**Crystals that contain sulfur: calculated effective hole mass and minimum direct gap**

Using GPAW 26.7.0 at the revPBE level, I obtained the effective hole mass and minimum direct gap for 9 crystals that contain sulfur, as tabulated below. The structures used here had been relaxed beforehand with PBEsol, a different method.

| crystal | hole mass (mₑ) | minimum direct gap (eV) |
|---|---|---|
| Li2SO4 (Cmcm) | 2.319 | 6.8 |
| Ba3SnS5 (I4/mcm) | 0.788 | 1.7 |
| ZrSO (P2_13) | 0.649 | 3.1 |
| HfSO (P2_13) | 0.607 | 3.6 |
| MgZn2CdS4 (P3m1) | 0.551 | 1.8 |
| MgZn2S3 (I-4m2) | 0.491 | 2.7 |
| MgZn2HgS4 (P3m1) | 0.478 | 1.2 |
| Zn2CdS3 (I-4m2) | 0.368 | 1.8 |
| Zn2HgS3 (I-4m2) | 0.299 | 1.1 |

As a rule, though not without exceptions, the crystals with a larger effective hole mass are also those whose minimum direct gap is larger. An exception: Ba3SnS5 has a larger effective hole mass than MgZn2S3 (0.788 mₑ against 0.491 mₑ), yet its minimum direct gap of 1.7 eV is smaller than the 2.7 eV of MgZn2S3.